What follows is a table of 13 films with (001) faces. For each, the minimum direct gap, surface energy and electron affinity come from calculations with PBEsol, carried out in Quantum ESPRESSO.

| crystal | crystal structure | film | minimum direct gap (eV) | surface energy (J/m²) | electron affinity (eV) |
|---|---|---|---|---|---|
| SnF2(001) | P2_12_12_1 | 16.5 Å | 3.98 | 0.18 | 2.34 |
| NaBrO3(001) | P2_13 | 6.7 Å | 4.39 | 0.19 | 2.42 |
| KF(001) | rock salt | 10.6 Å | 5.29 | 0.19 | 0.77 |
| CaCl2(001) | Pnnm | 8.2 Å | 5.20 | 0.39 | 1.96 |
| NbAlO4(001) | C2/m | 18.5 Å | 3.34 | 0.84 | 3.65 |
| Li4HN(001) | I4_1/a | 4.9 Å | 1.21 | 0.84 | 1.42 |
| MgO(001) | rock salt | 12.6 Å | 3.69 | 1.01 | 1.58 |
| ZrO2(001) | I4_1/amd | 10.7 Å | 3.30 | 1.22 | 2.82 |
| Ti2GeO6(001) | C2 | 5.9 Å | 3.45 | 1.56 | 3.56 |
| HfSO(001) | P2_13 | 8.4 Å | 2.38 | 1.59 | 2.92 |
| Al4GeO8(001) | C2/m | 15.1 Å | 2.08 | 1.64 | 4.59 |
| Ta3N5(001) | Cmcm | 10.2 Å | 1.35 | 1.90 | 3.59 |
| Zr2N2O(001) | Pnma | 4.2 Å | 1.13 | 2.29 | 3.34 |

The highest surface energy belongs to Zr2N2O(001) (2.29 J/m²), while SnF2(001) has the lowest (0.18 J/m²). The surface energy and the minimum direct gap are broadly linked in an inverse way, in that crystals with a higher surface energy mostly show a smaller minimum direct gap.

The tendency does not hold everywhere. Compared with Li4HN(001), Ti2GeO6(001) has a higher surface energy (1.56 J/m² against 0.84 J/m²) but a larger minimum direct gap (3.45 eV against 1.21 eV). Of the crystals in the table, 3 contain nitrogen. Their mean surface energy is 1.68 J/m², against 0.88 J/m² for the others.